The table below lists the volume per atom, density and density of states near the Fermi level of 8 crystals that contain bismuth, as calculated with PBEsol in GPAW 26.7.0.

| crystal | structure | volume per atom (Å³) | density (g/cm³) | DOS within 0.2 eV of the Fermi level (states/eV per atom) |
|---|---|---|---|---|
| LaPbBi2 | P4/mmm | 29.9 | 10.619 | 0.6 |
| LuPtBi | half-Heusler | 23.7 | 13.512 | 0.1 |
| AuPdBi4Sb4 | C222 | 26.8 | 10.086 | 0.5 |
| CaCd2BiAs | P3m1 | 26.5 | 6.890 | 0.1 |
| Ti4AlBiC2 | P-6m2 | 14.6 | 6.429 | 0.4 |
| Au2Bi | P6_3/mmc | 21.3 | 15.657 | 0.4 |
| AuPdSnBi | P3m1 | 22.4 | 11.718 | 0.4 |
| MnCdBi2 | P4/nmm | 23.6 | 10.279 | 0.7 |

The comparison of LuPtBi with MnCdBi2 shows that nearly equal volume per atom (23.7 Å³ against 23.6 Å³) can come with a clearly different density of states near the Fermi level (0.1 states/eV per atom against 0.7 states/eV per atom). The volume per atom gives little indication of the density of states near the Fermi level here, since the two do not follow each other in any clear way.